### Calculated maximum zone-centre phonon frequency without LO shift and formation energy of crystals of space group Imm2

We report calculated maximum zone-centre phonon frequency without LO shift and formation energy for 13 crystals of space group Imm2. Calculations used PBEsol in the unnamed plane-wave code.

```
crystal     max. phonon at Γ, no LO shift (cm⁻¹)  formation energy (eV/atom)
Ga2SbAsP2                                 375.32                       −0.07
GeBi2Te3Se                                194.81                       −0.08
AgSi2P3                                   516.66                       −0.13
GaIn2As3                                  247.65                       −0.23
Cd4HgTe5                                  153.90                       −0.33
Cs2NF                                     244.45                       −0.37
Cu2GeS3                                   386.00                       −0.37
HfTaWC3                                   665.84                       −0.54
ScGa2InSe6                                307.32                       −0.68
Cu2GeO3                                   666.42                       −0.87
Zn2CdO3                                   527.99                       −1.30
LaSc3InN5                                 570.72                       −1.37
SiGeSnCO8                                2424.06                       −1.58
```

The formation energy ranges from −1.58 eV/atom for SiGeSnCO8 to −0.07 eV/atom for Ga2SbAsP2. In most cases the maximum zone-centre phonon frequency without LO shift is lower where the formation energy is higher. Ga2SbAsP2 deviates from this trend: its formation energy (−0.07 eV/atom) exceeds that of Cd4HgTe5 (−0.33 eV/atom), yet its maximum zone-centre phonon frequency without LO shift (375.32 cm⁻¹) is higher than that of Cd4HgTe5 (153.90 cm⁻¹). Averaged over the 3 crystals that contain oxygen, the formation energy is −1.25 eV/atom. The other crystals average −0.42 eV/atom.